VASP was used with PBEsol to calculate the density of states near the Fermi level, volume per atom and density of 9 crystals that contain silicon. The table gives the results. The mean atomic mass comes from the formula alone. No calculation is needed for it.

```
crystal	DOS within 0.2 eV of the Fermi level (states/eV per atom)	volume per atom (Å³)	mean atomic mass (u)	density (g/cm³)
CdSiSb2 (P4/mmm)	0.5	22.7	96.0	7.03
CeAlSi (I4_1md)	2.0	20.8	65.1	5.19
Ni3SiSn3 (Cm)	0.4	16.2	80.0	8.22
ZrHfPd2Si4 (Pm)	0.4	15.9	74.4	7.78
Ti2SiGe3 (C2)	0.4	15.1	57.0	6.28
Zr2TiNbSi2C2 (Pmm2)	0.5	15.0	50.4	5.59
TiCoSi4 (Amm2)	0.6	12.7	36.5	4.76
CoCuSi2 (Pmn2_1)	0.4	12.1	44.7	6.12
FeCo3Si4 (R3)	0.6	10.6	43.1	6.75
```

For CdSiSb2, the volume per atom is 22.7 Å³. No other crystal here reaches that. At the other end stands FeCo3Si4, with 10.6 Å³. Crystals with a larger volume per atom mostly have a higher mean atomic mass as well. CeAlSi and Ni3SiSn3 break the tendency. With 20.8 Å³, the volume per atom of CeAlSi is larger than the 16.2 Å³ of Ni3SiSn3. Its mean atomic mass, 65.1 u, is lower than the 80.0 u of Ni3SiSn3. The crystals that contain cobalt number 3. They have a mean volume per atom of 11.8 Å³. For the rest it is 17.6 Å³.